### Overview of density of states near the Fermi level and work function for films that contain silicon

Below are 11 films that contain silicon with their density of states near the Fermi level and work function, as calculated in VASP 6.6.1 with r2SCAN+rVV10. All geometries were relaxed with PBEsol beforehand.

```
crystal         crystal structure    film  DOS within 0.2 eV of the Fermi level (states/eV per atom)  work function (eV)
Ba3Al2Si2(100)               Immm   4.3 Å                                                        1.0               2.478
TiSiGe(001)                  C2/c   4.3 Å                                                        0.7               3.929
Ta2MoSi6(001)                C222   6.5 Å                                                        0.8               4.058
VWSi4(010)                   Cmmm   3.9 Å                                                        1.1               4.465
TiNiSi2(100)               Pmn2_1   5.7 Å                                                        0.7               4.529
TaWMo2Si8(010)               Cmm2   3.9 Å                                                        1.0               4.542
MnCdCoSi(110)                P4mm   7.8 Å                                                        0.6               4.555
Si6SnC(11-20)                 R3m   7.5 Å                                                        0.2               4.607
NbWSi2Ge2(010)                 Cm   9.8 Å                                                        0.5               4.667
Pt2SiGe(001)               P2_1/c  11.0 Å                                                        0.3               5.025
Pt2Si(10-10)                P-62m  22.5 Å                                                        0.2               5.255
```

On the whole, the density of states near the Fermi level and the work function move in opposite directions: a higher density of states near the Fermi level tends to come with a smaller work function. TaWMo2Si8(010) and TiSiGe(001) go the other way. Although the density of states near the Fermi level of TaWMo2Si8(010) (1.0 states/eV per atom) is higher than that of TiSiGe(001) (0.7 states/eV per atom), the work function of TaWMo2Si8(010) (4.542 eV) is larger than that of TiSiGe(001) (3.929 eV). If we split the table, the 3 crystals that contain tungsten average 0.9 states/eV per atom in density of states near the Fermi level, and the remaining ones 0.6 states/eV per atom.